# Crystals that contain scandium: shear modulus and longitudinal speed of sound

This table gives calculated shear modulus and longitudinal speed of sound for 18 crystals that contain scandium. The method is MACE-MPA-0+D3(BJ), and the calculations were done in MACE. The mean atomic mass is taken from the formula of each crystal. It is not a result of the calculations.

```json
[
  {"crystal": "Sc3SbTe4Se2", "structure": "Pm", "shear modulus (GPa)": 20.69, "mean atomic mass (u)": 92.5, "longitudinal speed of sound (km/s)": 3.10},
  {"crystal": "K2LaScTe4", "structure": "C2/m", "shear modulus (GPa)": 17.43, "mean atomic mass (u)": 96.6, "longitudinal speed of sound (km/s)": 3.33},
  {"crystal": "ScBi3O6", "structure": "R3", "shear modulus (GPa)": 25.14, "mean atomic mass (u)": 76.8, "longitudinal speed of sound (km/s)": 3.95},
  {"crystal": "Na2ScH4ClO4", "structure": "P4/nmm", "shear modulus (GPa)": 8.21, "mean atomic mass (u)": 16.2, "longitudinal speed of sound (km/s)": 4.45},
  {"crystal": "ScTaN2O", "structure": "Cmmm", "shear modulus (GPa)": 28.79, "mean atomic mass (u)": 54.0, "longitudinal speed of sound (km/s)": 5.62},
  {"crystal": "ScInN2", "structure": "P3m1", "shear modulus (GPa)": 42.86, "mean atomic mass (u)": 46.9, "longitudinal speed of sound (km/s)": 5.75},
  {"crystal": "KScHf2O6", "structure": "Amm2", "shear modulus (GPa)": 68.41, "mean atomic mass (u)": 53.7, "longitudinal speed of sound (km/s)": 5.99},
  {"crystal": "YScCO", "structure": "P6_3mc", "shear modulus (GPa)": 53.52, "mean atomic mass (u)": 40.5, "longitudinal speed of sound (km/s)": 6.87},
  {"crystal": "ScGa2N3", "structure": "Imm2", "shear modulus (GPa)": 64.78, "mean atomic mass (u)": 37.7, "longitudinal speed of sound (km/s)": 6.91},
  {"crystal": "ScAlCu2O4", "structure": "C2/m", "shear modulus (GPa)": 58.67, "mean atomic mass (u)": 32.9, "longitudinal speed of sound (km/s)": 6.98},
  {"crystal": "ScInN2", "structure": "Fd-3m", "shear modulus (GPa)": 113.57, "mean atomic mass (u)": 46.9, "longitudinal speed of sound (km/s)": 7.17},
  {"crystal": "ScGaO3", "structure": "C2/m", "shear modulus (GPa)": 68.24, "mean atomic mass (u)": 32.5, "longitudinal speed of sound (km/s)": 7.35},
  {"crystal": "ScAlGa2N4", "structure": "P-42m", "shear modulus (GPa)": 77.82, "mean atomic mass (u)": 33.4, "longitudinal speed of sound (km/s)": 7.62},
  {"crystal": "Sc2ZnO4", "structure": "spinel", "shear modulus (GPa)": 71.89, "mean atomic mass (u)": 31.3, "longitudinal speed of sound (km/s)": 7.83},
  {"crystal": "ScAlInN3", "structure": "P3m1", "shear modulus (GPa)": 120.56, "mean atomic mass (u)": 38.1, "longitudinal speed of sound (km/s)": 8.05},
  {"crystal": "KScTi2O6", "structure": "P4/mmm", "shear modulus (GPa)": 69.60, "mean atomic mass (u)": 27.6, "longitudinal speed of sound (km/s)": 8.34},
  {"crystal": "Sc2Al2InN5", "structure": "I4/mmm", "shear modulus (GPa)": 138.92, "mean atomic mass (u)": 32.9, "longitudinal speed of sound (km/s)": 8.79},
  {"crystal": "Sc5InN6", "structure": "C2/m", "shear modulus (GPa)": 152.37, "mean atomic mass (u)": 35.3, "longitudinal speed of sound (km/s)": 8.89}
]
```

As a rule here, the shear modulus is higher in crystals whose longitudinal speed of sound is higher. Compare ScAlCu2O4 with KScHf2O6. With 6.98 km/s against 5.99 km/s, ScAlCu2O4 has the higher longitudinal speed of sound. Its shear modulus, however, is lower, at 58.67 GPa against 68.41 GPa.

KScTi2O6 and ScInN2 (Fd-3m) also go against the tendency. KScTi2O6 has the higher longitudinal speed of sound (8.34 km/s against 7.17 km/s), yet its shear modulus is lower than that of ScInN2 (Fd-3m): 69.60 GPa against 113.57 GPa. The shear modulus ranges from 8.21 GPa for Na2ScH4ClO4 to 152.37 GPa for Sc5InN6.